The mean nearest-neighbour distance and surface energy were calculated for 7 films with (100) faces. The method is MACE-MPA-0. The program is MACE 0.3.16.

```
crystal,crystal structure,film,mean nearest-neighbour distance (Å),surface energy (J/m²)
Ni4Pt(100),C2/m,7.2 Å,2.431,2.2
Al2NiPt(100),P2_1,14.2 Å,2.491,1.4
FeSe2(100),Pnnm,7.1 Å,2.271,1.2
GaPd2Sb(100),Pmn2_1,3.7 Å,2.511,0.7
AlIn2As3(100),I-4m2,6.4 Å,2.557,0.5
AlGa2Sb3(100),Imm2,4.4 Å,2.645,0.4
SnSb(100),I-4m2,11.9 Å,3.004,0.3
```

The mean nearest-neighbour distance ranges from 2.271 Å for FeSe2(100) to 3.004 Å for SnSb(100). Crystals with a larger mean nearest-neighbour distance mostly have a lower surface energy. One exception is Ni4Pt(100). It has a larger mean nearest-neighbour distance than FeSe2(100) (2.431 Å against 2.271 Å), but a higher surface energy (2.2 J/m² against 1.2 J/m²).